The table lists the Poisson's ratio, formation energy and shear modulus of 12 crystals of space group Fm-3m, calculated with r2SCAN in the unnamed plane-wave code.

```
crystal	Poisson's ratio	formation energy (eV/atom)	shear modulus (GPa)
BaLaZr2O6	0.3489	-3.4627	56.7
SrMnF6	0.3366	-3.2936	19.9
LiAg7	0.3360	-0.0567	33.4
CaMnF6	0.3248	-3.2865	25.7
MgMnF6	0.2823	-3.1134	44.3
Cs2NaMoF6	0.2787	-2.9489	21.8
TaAlPb2O6	0.2767	-2.4306	100.6
Ba2ZrTaO6	0.2715	-3.3764	95.5
Ba2TaAlO6	0.2538	-3.2989	104.9
K2TaVO6	0.2418	-2.6094	125.4
Ba2MgTeO6	0.2382	-2.5212	79.9
K2TaBiO6	0.2245	-2.0747	108.5
```

The Poisson's ratio is highest for BaLaZr2O6 and lowest for K2TaBiO6. There is a tendency for the shear modulus to be lower where the Poisson's ratio is higher.

The tendency does not hold for BaLaZr2O6 and Cs2NaMoF6. Although BaLaZr2O6 has a higher Poisson's ratio, 0.3489 compared with 0.2787, its shear modulus of 56.7 GPa is higher than the 21.8 GPa of Cs2NaMoF6. The 5 crystals that contain tantalum have a mean Poisson's ratio of 0.2537, compared with 0.3065 for the others. In the series MgMnF6 0.2823, CaMnF6 0.3248, SrMnF6 0.3366, one element moves down a group of the periodic table, and the Poisson's ratio rises at each step.